## Calculated degree of spin polarisation near the Fermi level and net spin moment per atom of crystals that contain cobalt

Using LDA as implemented in SIESTA 5.4.2, we obtain the degree of spin polarisation near the Fermi level and net spin moment per atom of 10 crystals that contain cobalt, shown in the table. The structures come from a prior relaxation with PBE. The mean atomic mass follows from the formula alone and is not a result of the calculations.

| crystal | mean atomic mass (u) | degree of spin polarisation (%) | net moment per atom (μB) |
|---|---|---|---|
| Fe4Co3Pt (Cmmm) | 74.4 | 71.7 | 2.11 |
| FeCoB2 (Amm2) | 34.1 | 34.3 | 0.19 |
| Al2CoNi (P4/mmm) | 42.9 | 5.4 | 0.06 |
| Fe2Co3Cu3 (P4mm) | 59.9 | 56.8 | 1.21 |
| CoNiSn2 (Pmm2) | 88.8 | 43.5 | 0.07 |
| Fe3Co2Ni (P4/mmm) | 57.3 | 70.2 | 2.02 |
| FeCo3 (C2/m) | 58.2 | 56.0 | 1.81 |
| CoRu (Cmmm) | 80.0 | 22.7 | 1.07 |
| Co2Pt3Rh (P4/mmm) | 134.3 | 17.4 | 0.77 |
| CoCuPt2 (Pmmm) | 128.2 | 58.5 | 0.65 |

Crystals with a higher degree of spin polarisation near the Fermi level tend to have a larger net spin moment per atom as well, although the trend is not strict. CoNiSn2 departs from this trend: its degree of spin polarisation near the Fermi level is higher than that of Co2Pt3Rh (43.5 % against 17.4 %), yet its net spin moment per atom is smaller (0.07 μB against 0.77 μB). The mean degree of spin polarisation near the Fermi level is 57.8 % among the 5 crystals that contain iron and 29.5 % among the others.